Niobium vacancies: maximum atomic spin moment and maximum gap near the Fermi level

Here are 9 niobium vacancies with their maximum atomic spin moment and maximum gap near the Fermi level. Every value comes from a PBE calculation in VASP.

```
crystal     crystal structure                                      defect  max. spin moment of an atom (μB)  max. gap near the Fermi level (eV)
K3TaNb2O9                P4mm  Nb vacancy (site 1 of 2), cell of 29 atoms                             0.579                                 1.2
YNbO4                    P2_1                Nb vacancy, cell of 23 atoms                             0.521                                 2.0
KNbO3                     R3m                Nb vacancy, cell of 34 atoms                             0.693                                 2.1
LiNbO3                    R3c                Nb vacancy, cell of 39 atoms                             0.822                                 2.1
NbBO4                I4_1/amd                Nb vacancy, cell of 35 atoms                             0.521                                 1.7
Na2TaNbO6                  R3                Nb vacancy, cell of 39 atoms                             0.667                                 3.1
NaLiNb2O6                  R3  Nb vacancy (3-fold site), cell of 39 atoms                             0.560                                 2.5
TaNbO5                   C2/m                Nb vacancy, cell of 27 atoms                             0.346                                 1.2
SrLi2Nb2O7               Cmcm                Nb vacancy, cell of 23 atoms                             0.726                                 0.7
```

The Nb vacancy in Na2TaNbO6 has the largest maximum gap near the Fermi level in the table, 3.1 eV, while the Nb vacancy in SrLi2Nb2O7 has the smallest, 0.7 eV. Sorting by maximum gap near the Fermi level does not put the maximum atomic spin moment in any recognisable order.